Table of density, maximum zone-centre phonon frequency without LO shift and minimum optical phonon frequency: crystals that contain oxygen

Calculated with PBEsol in Quantum ESPRESSO, the density, maximum zone-centre phonon frequency without LO shift and minimum optical phonon frequency of 11 crystals that contain oxygen are collected in the table below.

| crystal | density (g/cm³) | max. phonon at Γ, no LO shift (cm⁻¹) | min. optical phonon at Γ (cm⁻¹) |
|---|---|---|---|
| InAgO2 (P6_3/mmc) | 7.2 | 640.4 | 27.2 |
| HfGeO3 (cubic perovskite) | 7.4 | 657.9 | -233.6 |
| Zn2SiO4 (I-42d) | 4.7 | 910.9 | 99.9 |
| Ba2ZnMoO6 (Fm-3m) | 6.7 | 768.3 | 115.1 |
| SrTi2PbO6 (Amm2) | 6.7 | 720.9 | 28.8 |
| Ba2YTaO6 (Fm-3m) | 7.1 | 822.9 | -89.7 |
| Sc2O3 (P6/mmm) | 3.2 | 718.9 | 150.7 |
| LiWO3 (cubic perovskite) | 6.9 | 711.0 | -185.1 |
| CaSnO3 (R-3) | 5.2 | 598.8 | 150.9 |
| KLaTi2O6 (I-42m) | 5.2 | 803.8 | -52.3 |
| BaO2 (Cmcm) | 4.6 | 890.6 | 91.7 |

The highest density in the table belongs to HfGeO3, at 7.4 g/cm³, and the lowest to Sc2O3, at 3.2 g/cm³. In most pairs, the crystal with the higher minimum optical phonon frequency has the lower density. CaSnO3 and BaO2 run against this tendency: CaSnO3 has the higher minimum optical phonon frequency (150.9 cm⁻¹ against 91.7 cm⁻¹), yet its density is higher, 5.2 g/cm³ against 4.6 g/cm³. The comparison of InAgO2 with LiWO3 gives one more exception. Although InAgO2 has the higher minimum optical phonon frequency (27.2 cm⁻¹ against -185.1 cm⁻¹), its density is higher than that of LiWO3 (7.2 g/cm³ against 6.9 g/cm³). With almost equal minimum optical phonon frequencies of 150.7 cm⁻¹ and 150.9 cm⁻¹, the crystals Sc2O3 and CaSnO3 still differ in density, at 3.2 g/cm³ and 5.2 g/cm³. Negative entries among the phonon frequencies correspond to imaginary modes. A structure with an imaginary frequency is not stable in its present form.